The following table reports calculated minimum direct gaps for 6 crystals of three elements, obtained with PBEsol in GPAW. Structural relaxation had been carried out separately with PBE before the properties were computed. The mean atomic mass is determined by the composition and is therefore not an outcome of the calculations.

```
crystal  structure  mean atomic mass (u)  minimum direct gap (eV)
Al2GaN3      P-3m1                  27.6                     2.66
LaAlO3        P3m1                  42.8                     2.43
Mn2PCl        R-3m                  44.1                     0.94
Ga6AsP5       Pmm2                  54.0                     1.24
TaVSe5          Pm                  89.5                     0.53
NbBiTe5         Pm                 134.3                     0.56
```

The largest minimum direct gap in the table belongs to Al2GaN3 (2.66 eV) and the smallest minimum direct gap to TaVSe5 (0.53 eV). In general, the mean atomic mass decreases as the minimum direct gap increases, so that a larger minimum direct gap mostly goes with a lower mean atomic mass. This trend is not without exceptions. Ga6AsP5 has a larger minimum direct gap than Mn2PCl (1.24 eV against 0.94 eV), yet its mean atomic mass is higher (54.0 u against 44.1 u).